**Crystals that contain fluorine: band gap and maximum atomic spin moment**

Here are 8 crystals that contain fluorine with their band gap and maximum atomic spin moment. The values come from PBEsol calculations run in SIESTA. For the geometries, I used structures that had already been relaxed with r2SCAN, a different method. The mean atomic mass is taken from the formula, not from any of the calculations.

\begin{tabular}{lrrr}
\hline
crystal & mean atomic mass (u) & band gap (eV) & max. spin moment of an atom (μB) \\
\hline
RbIn2MoF6 (Fm-3m) & 53 & 0.00 & 2.5 \\
Mg2ZnCoF8 (P-1) & 27 & 0.35 & 2.7 \\
CsIn2MoF6 (Fm-3m) & 57 & 0.00 & 2.4 \\
KIn2MoF6 (Fm-3m) & 48 & 0.23 & 2.5 \\
BaNiF4 (Cmc2\_1) & 45 & 0.64 & 1.7 \\
In2FeF4 (I4/mmm) & 52 & 0.00 & 3.7 \\
LiMnF3 (R-3) & 24 & 2.86 & 4.5 \\
NiAuF6 (R-3) & 46 & 0.00 & 1.4 \\
\hline
\end{tabular}

Taking the 4 crystals that contain indium as one group, their mean band gap is 0.06 eV, while the other crystals average 0.96 eV. Broadly, the crystals with a higher mean atomic mass are the ones with a smaller band gap, though there are exceptions. KIn2MoF6 doesn't fit that tendency. Its mean atomic mass is higher than that of NiAuF6 (48 u against 46 u), yet its band gap is larger (0.23 eV against 0.00 eV).